## Table of maximum atomic spin moments for crystals that contain iron

For 17 crystals that contain iron, the maximum atomic spin moments were calculated with LAK, using VASP 6.6.1, and are listed below. The geometries had been relaxed with PBEsol before the present calculations. Unlike the other columns, the mean atomic mass comes directly from the formula.

| crystal | mean atomic mass (u) | max. spin moment of an atom (μB) |
|---|---|---|
| BiFeO3 (R3m) | 62.56 | 4.19 |
| La2FeCoO6 (C2/c) | 48.86 | 4.05 |
| LiFePO4 (Pnma) | 22.54 | 3.68 |
| Sc3AlFe2O9 (Cmmm) | 27.84 | 3.50 |
| FePbO2 (P4/mmm) | 73.76 | 3.46 |
| BaFe2Se4 (P6_322) | 80.70 | 3.43 |
| FeNi2Pt (Pmmm) | 92.08 | 3.31 |
| FeNi2Pt (Cmmm) | 92.08 | 3.22 |
| FeIr2MoB2 (Pmn2_1) | 92.98 | 2.99 |
| Fe3Mo3Sn2 (R-3m) | 86.60 | 2.78 |
| Fe5B2P (I4/mcm) | 41.48 | 2.59 |
| Fe6SiGe2Sn3 (P3m1) | 72.05 | 2.52 |
| Fe2B (I4/mcm) | 40.83 | 2.48 |
| LiFe6Si4 (R-3m) | 41.30 | 2.42 |
| MnFeB2 (P2_1/m) | 33.10 | 2.39 |
| FeB (Pnma) | 33.33 | 2.25 |
| NbFeIr2O8 (Imm2) | 55.10 | 1.07 |

In the table, the maximum atomic spin moment of BiFeO3 (4.19 μB) is the largest, and that of NbFeIr2O8 (1.07 μB) the smallest. No consistent trend connects the maximum atomic spin moment with the mean atomic mass here. A similar maximum atomic spin moment does not imply a similar mean atomic mass: Fe6SiGe2Sn3 has 2.52 μB and 72.05 u, Fe2B has 2.48 μB and 40.83 u.